# Gap between filled and empty levels and change in volume per atom of point defects in crystals that contain nitrogen

The table below lists 9 point defects in crystals that contain nitrogen with their gap between filled and empty levels and change in volume per atom, all calculated with HISS in the unnamed code.

```
crystal    crystal structure                      defect  gap between filled and empty levels (eV)  change in volume (%)
AlN                 wurtzite  Li-doped, cell of 72 atoms                                      0.00                 0.584
Mg3BN3                P4/mmm   C-doped, cell of 56 atoms                                      0.00                 0.923
AlGaPN                Pmn2_1                    12.5% Mn                                      0.52                -0.278
Mg2InPN4              Pmn2_1  Ge-doped, cell of 64 atoms                                      1.23                -0.598
CuCSN                    R3m                    6.25% Cd                                      1.44                 3.469
Mg2InSbN4             Pmn2_1  Na-doped, cell of 64 atoms                                      2.16                 0.967
Si3N4                 P6_3/m  Pd-doped, cell of 42 atoms                                      2.20                 1.478
Si2N2O                Cmc2_1  Co-doped, cell of 40 atoms                                      2.36                 1.806
GaN                 wurtzite  Sb-doped, cell of 36 atoms                                      2.77                 2.945
```

There is a tendency for the change in volume per atom to be larger where the gap between filled and empty levels is larger. An exception to this is Ge-doped Mg2InPN4 compared with C-doped Mg3BN3. Its gap between filled and empty levels is larger (1.23 eV against 0.00 eV), and still its change in volume per atom (-0.598 %) is smaller than that of C-doped Mg3BN3 (0.923 %). The trend also fails for Pd-doped Si3N4 and CuCSN with 6.25% Cd. For Pd-doped Si3N4 the gap between filled and empty levels is 2.20 eV, against 1.44 eV for CuCSN with 6.25% Cd, so its gap between filled and empty levels is larger. Its change in volume per atom, however, is smaller: 1.478 % compared with 3.469 %. The extremes of the change in volume per atom are CuCSN with 6.25% Cd at 3.469 % and Ge-doped Mg2InPN4 at -0.598 %.